For 12 crystals that contain selenium we calculated the mean nearest-neighbour distance, effective hole mass and effective electron mass with LDA in VASP, and the results are gathered in the table below.

```
crystal        structure  mean nearest-neighbour distance (Å)  hole mass (mₑ)  electron mass (mₑ)
In4Se3S             P3m1                               2.5941           0.104               0.065
Mg2Hg2Te2SeS        Pmm2                               2.5856           0.158               0.067
Zn8Cd2Te5Se4S         Pm                               2.4636           0.220               0.078
GaIn3Se3S           P3m1                               2.5501           0.140               0.079
Li2Bi2Se3S          Imm2                               2.7343           0.124               0.091
MgZn4CdSe6          P3m1                               2.4501           0.334               0.099
BeCd2Se3              Cc                               2.3410           0.315               0.116
Y2CdSe4           spinel                               2.6698           0.289               0.131
In4SeS3               Pm                               2.5257           0.272               0.197
Mg6Te4SeS             P3                               2.5866           0.472               0.198
Li2In2Se3S            C2                               2.4360           0.417               0.215
Si2SeS3            P-3m1                               2.3228           0.469               0.363
```

The largest effective electron mass in the table belongs to Si2SeS3 (0.363 mₑ), and the smallest to In4Se3S (0.065 mₑ). As a rule of thumb for this table, a larger effective hole mass goes along with a larger effective electron mass, though not in every case.

The tendency does not hold for MgZn4CdSe6 and In4SeS3. Although the effective hole mass of MgZn4CdSe6 is larger (0.334 mₑ against 0.272 mₑ), its effective electron mass is smaller than that of In4SeS3 (0.099 mₑ against 0.197 mₑ). Although the effective hole mass of Mg6Te4SeS (0.472 mₑ) is almost equal to that of Si2SeS3 (0.469 mₑ), the two crystals differ markedly in effective electron mass: 0.198 mₑ against 0.363 mₑ.